## Volumes per atom results for crystals that contain sodium

For 14 crystals that contain sodium, the volumes per atom were calculated at the MACE-MPA-0 level in MACE 0.3.16. The results are tabulated below. Unlike the other columns, the mean atomic mass came directly from the composition.

```
crystal	structure	volume per atom (Å³)	mean atomic mass (u)
Cs2K3NaTeO2	P-4m2	36.076	62.9
K5NaAu2O2	I4/mmm	27.596	64.4
Cs2Na2Sb2O5	Cm	25.702	57.8
KNa3Al2In2	P-4m2	25.288	49.0
NaLiFe2Bi2	P4mm	22.406	93.3
NaTe2O6	Fd-3m	16.039	41.6
Rb2NaTi2AgO6	C2	15.905	41.1
Na2NbAuO4	P-6m2	15.673	50.0
NaAgO	P4/nmm	15.234	49.0
Na2O	P6_3/mmc	13.889	20.7
Na2NbCuO4	P-6m2	13.767	33.3
Na4TeO5	P-1	12.954	30.0
NaGa2CuO4	P-6m2	12.050	36.2
NaCrO2	C2/m	10.880	26.7
```

Of all entries, Cs2K3NaTeO2 had the largest volume per atom (36.076 Å³) and NaCrO2 the smallest (10.880 Å³). A higher mean atomic mass mostly went together with a larger volume per atom.

Against the tendency, NaGa2CuO4 shows a higher mean atomic mass than Na2O (36.2 u vs. 20.7 u), while its volume per atom is smaller (12.050 Å³ vs. 13.889 Å³). The tendency likewise did not hold for NaLiFe2Bi2 and Cs2K3NaTeO2. The mean atomic mass of NaLiFe2Bi2 was higher at 93.3 u, compared with 62.9 u for Cs2K3NaTeO2, while its volume per atom was smaller, at 22.406 Å³ compared with 36.076 Å³. A mean volume per atom of 29.653 Å³ was found for the 3 crystals that contain potassium, compared with 15.864 Å³ for the remainder.